**Computed defect formation energy, outward shift of the neighbours and gap between filled and empty levels for a set of point defects in crystals that contain platinum**

The table lists the defect formation energy, outward shift of the neighbours and gap between filled and empty levels of 12 point defects in crystals that contain platinum. We calculate all values with r2SCAN in VASP.

```
crystal      crystal structure                                            defect  defect formation energy (eV)  mean outward shift of neighbours (Å)  gap between filled and empty levels (eV)
ZrPtSi                    Pnma               Si-on-Pt antisite, cell of 24 atoms                           2.4                                  0.00                                      0.00
Na2PtC2                  P-3m1                      Na vacancy, cell of 29 atoms                           2.3                                  0.07                                      0.00
Ti4PdPt3Ge4              P-43m                      Pt vacancy, cell of 23 atoms                           3.4                                 -0.14                                      0.57
YPtBi             half-Heusler                      Bi vacancy, cell of 23 atoms                           3.3                                  0.10                                      0.00
KPt2Se3                   R-3m                       K vacancy, cell of 23 atoms                           3.2                                 -0.04                                      0.00
Pt2SnSe3S3                   –  S vacancy (site 3 of 3), sheet, cell of 26 atoms                           2.3                                  0.07                                      0.38
PtSn3SeS7                  R3m               Pt-on-Sn antisite, cell of 24 atoms                           0.0                                 -0.17                                      0.97
Cs2PtC2                  P-3m1                       C vacancy, cell of 29 atoms                           4.1                                 -0.21                                      0.88
PtSbAs                   P2_13               Sb-on-As antisite, cell of 48 atoms                           0.3                                  0.09                                      0.10
PdPt3S4                   Fmmm                       S vacancy, cell of 23 atoms                           3.6                                 -0.07                                      0.42
PtP2                      Pa-3                       P vacancy, cell of 23 atoms                           3.8                                  0.04                                      0.12
TiPtSn            half-Heusler               Ti-on-Pt antisite, cell of 24 atoms                           4.3                                  0.03                                      0.00
```

The outward shift of the neighbours and the gap between filled and empty levels run in opposite directions: where the outward shift of the neighbours is larger, the gap between filled and empty levels is usually smaller. The S vacancy in Pt2SnSe3S3 and the K vacancy in KPt2Se3 illustrate a departure: the outward shift of the neighbours is 0.07 Å for the S vacancy in Pt2SnSe3S3 and -0.04 Å for the K vacancy in KPt2Se3, but the gap between filled and empty levels of the S vacancy in Pt2SnSe3S3 (0.38 eV) is larger than that of the K vacancy in KPt2Se3 (0.00 eV). With 0.10 Å, the Bi vacancy in YPtBi reaches the largest outward shift of the neighbours of the set. The C vacancy in Cs2PtC2 marks the other end with -0.21 Å. The defects carry no charge, and we compute their energies with the pure elements as the reservoir for exchanged atoms.